### Films that contain oxygen and their calculated band gap, electron affinity and ionisation energy

This table reports calculated band gap, electron affinity and ionisation energy for 14 films that contain oxygen. The calculations used PBEsol in SIESTA. The calculations used structures previously relaxed with PBE.

```
crystal          crystal structure    film  band gap (eV)  electron affinity (eV)  ionisation energy (eV)
InCu3O2(0001)                 R-3m  13.1 Å          0.423                    4.03                     4.5
HfO2(001)                     Pbca  10.2 Å          3.592                    3.55                     7.1
In2MoO6(001)              P4_2/mnm  14.4 Å          0.871                    3.65                     4.5
ScZnInO4(11-20)                R3m   8.6 Å          1.763                    3.57                     5.3
CaWO4(001)                  I4_1/a   5.8 Å          4.129                    3.24                     7.4
KBrO3(11-20)                   R3m   9.1 Å          4.162                    2.29                     6.5
AlGaO3(100)                   C2/m  11.8 Å          2.842                    4.07                     6.9
KSbO3(11-20)                   R-3   5.5 Å          2.350                    3.50                     5.8
MgZnO2(11-20)                 R-3m   6.1 Å          0.905                    3.89                     4.8
Sr2TiSnO6(100)                I4/m  11.3 Å          2.623                    3.36                     6.0
HfSnO4(001)                 P2_1/c  10.8 Å          2.076                    4.49                     6.6
Ta2O5(010)                    Pmmn   6.6 Å          1.703                    3.81                     5.5
Y2HfO5(001)                   Cmcm  10.9 Å          3.534                    0.72                     4.3
ScAlO3(11-20)                  R3c   7.7 Å          3.637                    2.95                     6.6
```

For the majority of entries, a larger band gap is accompanied by a higher ionisation energy. Y2HfO5(001) and Ta2O5(010) run counter to this trend. The band gap is 3.534 eV for Y2HfO5(001) and 1.703 eV for Ta2O5(010), whereas the ionisation energy is 4.3 eV and 5.5 eV, so that the ionisation energy of Y2HfO5(001) is lower despite its larger band gap. A similar departure occurs for KBrO3(11-20) and HfO2(001). Although KBrO3(11-20) has the larger band gap (4.162 eV, compared with 3.592 eV for HfO2(001)), the ionisation energy of KBrO3(11-20) is lower, at 6.5 eV against 7.1 eV. HfO2(001) (3.592 eV) and Y2HfO5(001) (3.534 eV) are nearly matched in band gap. Their ionisation energy, by contrast, is 7.1 eV and 4.3 eV, respectively.